Using CP2K at the LDA level, we have calculated the electron affinity and band gap of 8 sheets that contain bismuth. The results are collected in the table below. The calculations employ structures relaxed in advance with r2SCAN+D3(BJ).

| crystal | form | electron affinity (eV) | band gap (eV) |
|---|---|---|---|
| Bi2Te3 | 3 layers | 4.7 | 0.515 |
| Bi5SbTe9 | 2 layers | 4.7 | 0.580 |
| Bi2Sb2Te5Se | 2 layers | 4.8 | 0.435 |
| Bi3SbTe6 | 2 layers | 4.7 | 0.574 |
| BiSb5Te9 | single layer | 4.6 | 0.671 |
| AgBiP2Se6 | 4 layers | 4.4 | 1.102 |
| In2Bi2Sb2Te9 | single layer | 5.0 | 0.383 |
| GeBiTe3 | 2 layers | 4.6 | 0.633 |

The band gap and the electron affinity broadly move in opposite directions: where the former is larger, the latter is usually smaller. Among the 5 crystals that contain antimony, the mean band gap is 0.529 eV. The remaining crystals have a mean of 0.750 eV.